Calculated effective electron mass and band gap of 8 crystals of space group P3m1 are given below. Method: PBEsol. Program: Quantum ESPRESSO 7.5. The mean atomic mass is not a calculated result. It follows from the formula.

| crystal | mean atomic mass (u) | electron mass (mₑ) | band gap (eV) |
|---|---|---|---|
| LiAgB2H8 | 12.04 | 0.7 | 3.479 |
| Si3GeC4 | 25.62 | 0.3 | 1.877 |
| ScAgS2 | 54.24 | 0.8 | 1.343 |
| MgZn6HgS8 | 54.60 | 0.2 | 1.067 |
| ScAlIn2N4 | 44.70 | 0.2 | 0.974 |
| MgCdHgS3 | 72.25 | 0.1 | 0.652 |
| Al5Ga5C6N2 | 32.42 | 0.4 | 0.642 |
| Zn6Te3Se2S | 80.42 | 0.1 | 0.401 |

The band gap of LiAgB2H8, 3.479 eV, is the largest in the table. That of Zn6Te3Se2S, 0.401 eV, is the smallest. Crystals with a larger band gap mostly have a lower mean atomic mass. MgZn6HgS8 and Al5Ga5C6N2 depart from this. The band gap of MgZn6HgS8 is larger (1.067 eV against 0.642 eV), but its mean atomic mass is higher (54.60 u against 32.42 u). Although MgCdHgS3 and Al5Ga5C6N2 are nearly equal in band gap, at 0.652 eV and 0.642 eV, their mean atomic mass differs clearly, at 72.25 u and 32.42 u.